## Ionisation energy and band gap of films with (110) faces that contain oxygen

For 14 films with (110) faces that contain oxygen, the table gives the ionisation energy and band gap. The calculations used PBEsol as implemented in VASP.

| crystal | crystal structure | film | ionisation energy (eV) | band gap (eV) |
|---|---|---|---|---|
| LuPO4(110) | I4_1/amd | 4.8 Å | 7.54 | 4.3 |
| MgV2O6(110) | C2/m | 9.8 Å | 7.45 | 2.5 |
| BaWO4(110) | I4_1/amd | 11.3 Å | 7.16 | 4.2 |
| ThSiO4(110) | – | 13 Å, O at the surface | 7.09 | 4.3 |
| Ca2Ge3O8(110) | C2/m | 10.3 Å | 6.43 | 3.0 |
| GaAgO2(110) | I-42d | 3.6 Å | 6.28 | 1.8 |
| ZnO(110) | zinc blende | 9.7 Å | 6.03 | 1.1 |
| ZrO2(110) | I4_1/amd | 7.1 Å | 5.90 | 3.3 |
| Ba2LiReO6(110) | Fm-3m | 11.4 Å | 5.56 | 1.7 |
| Th5Si5Se4O16(110) | – | 13 Å, Se at the surface | 5.47 | 1.6 |
| Zn2CuGeO4(110) | – | 8 Å, Ge at the surface | 5.22 | 0.4 |
| Ba2YNbO6(110) | Fm-3m | 6.0 Å | 5.02 | 2.4 |
| MgZnO2(110) | P4/mmm | 8.5 Å | 4.57 | 1.2 |
| BaO(110) | rock salt | 9.8 Å | 2.66 | 1.4 |

The highest ionisation energy in the table is that of LuPO4(110), 7.54 eV. The lowest is that of BaO(110), 2.66 eV. The band gap and the ionisation energy tend to rise together. An exception is Ba2YNbO6(110). Its band gap is larger than that of ZnO(110) (2.4 eV against 1.1 eV), but its ionisation energy is lower: 5.02 eV against 6.03 eV.